# Calculated minimum direct gaps of crystals that contain bismuth

For 8 crystals that contain bismuth, the minimum direct gaps were calculated in FLEUR with WC, and the table collects the results. The geometries used here came from an earlier relaxation with PBEsol. The mean atomic mass needed no calculation beyond the formula.

| crystal | structure | mean atomic mass (u) | minimum direct gap (eV) |
|---|---|---|---|
| TlBiTe2 | R-3m | 167 | 0.2 |
| BiSbO4 | C2/c | 66 | 2.8 |
| KSn2BiO6 | P4/mmm | 58 | 2.5 |
| Ba2TaBiO6 | C2/m | 76 | 2.4 |
| K3Bi | Fm-3m | 82 | 0.3 |
| BiO2 | C2/c | 80 | 1.3 |
| Ca2BiCl | P3m1 | 81 | 1.0 |
| KBiS2 | R-3m | 78 | 1.7 |

A larger minimum direct gap tended to go with a lower mean atomic mass. This did not hold for BiSbO4 and KSn2BiO6. BiSbO4 had a larger minimum direct gap (2.8 eV, against 2.5 eV for KSn2BiO6), and yet its mean atomic mass was higher: 66 u against 58 u. The minimum direct gap ranged from 0.2 eV for TlBiTe2 to 2.8 eV for BiSbO4.